**Product of resistivity and mean free path and c-axis Drude plasma energy of crystals of three elements**

The following table covers 8 crystals of three elements and gives their product of resistivity and mean free path and c-axis Drude plasma energy as calculated with PBE in SIESTA.

| crystal | structure | resistivity × mean free path (×10⁻¹⁶ Ω m²) | c-axis Drude plasma energy (eV) |
|---|---|---|---|
| ZrWN | P3m1 | 13.4 | 5.3 |
| TaSiC2 | P3m1 | 14.0 | 3.9 |
| WSiC2 | P3m1 | 18.0 | 3.8 |
| SrAlSi | P-6m2 | 18.8 | 3.3 |
| SrCdSi | P-6m2 | 29.8 | 2.3 |
| LiTiS2 | P-3m1 | 14.8 | 1.7 |
| ZrWC | P3m1 | 49.4 | 1.5 |
| CaCuO2 | P4/mmm | 18.9 | 0.6 |

ZrWN tops the table in c-axis Drude plasma energy with 5.3 eV. CaCuO2 sits at the bottom with 0.6 eV. A higher c-axis Drude plasma energy usually goes with a smaller product of resistivity and mean free path in this set. The trend fails for SrAlSi against LiTiS2: SrAlSi leads in c-axis Drude plasma energy (3.3 eV against 1.7 eV), but its product of resistivity and mean free path is larger (18.8 ×10⁻¹⁶ Ω m² against 14.8 ×10⁻¹⁶ Ω m²).